# Crystals of space group C2/m compared by volume per atom, formation energy, density and band gap

The table collects calculated volume per atom, formation energy, density and band gap for 16 crystals of space group C2/m. The method was r2SCAN+rVV10, and the unnamed program.

| crystal | volume per atom (Å³) | formation energy (eV/atom) | density (g/cm³) | band gap (eV) |
|---|---|---|---|---|
| Ti3TaMn4 | 13.2 | -0.13 | 8.57 | 0.00 |
| Ti2WSe6 | 21.3 | -0.97 | 6.52 | 0.00 |
| Nb4Cu2O11 | 13.7 | -2.41 | 4.82 | 0.68 |
| LiGaCo2O4 | 9.6 | -1.29 | 5.62 | 0.00 |
| PtWSe2S2 | 20.6 | -0.34 | 8.07 | 0.00 |
| Na2GaCoO4 | 9.6 | -1.86 | 5.14 | 2.04 |
| Ga4Ni3 | 14.0 | -0.26 | 7.69 | 0.00 |
| Ti2TaS6 | 19.4 | -1.50 | 4.47 | 0.00 |
| TaPt2S6 | 20.1 | -0.68 | 7.03 | 0.00 |
| Lu2Si2O7 | 12.4 | -3.54 | 6.29 | 5.23 |
| Al5Ni | 14.4 | -0.14 | 3.71 | 0.00 |
| GePb3Se4 | 30.1 | -0.38 | 6.98 | 0.20 |
| Sc2O3 | 11.9 | -3.85 | 3.84 | 4.35 |
| CaMg3Cl8 | 23.5 | -2.35 | 2.34 | 6.01 |
| Ta8Nb2Ge5 | 18.0 | 0.04 | 12.29 | 0.00 |
| V2Cd2O7 | 13.9 | -2.19 | 4.77 | 2.83 |

The density ranges from 2.34 g/cm³ for CaMg3Cl8 to 12.29 g/cm³ for Ta8Nb2Ge5. There is a tendency for formation energy and density to go together: a higher formation energy generally comes with a higher density. Not every pair fits, however. For Al5Ni and Lu2Si2O7 the formation energy is -0.14 eV/atom and -3.54 eV/atom, and the density is 3.71 g/cm³ and 6.29 g/cm³, so the higher formation energy here goes with the lower density.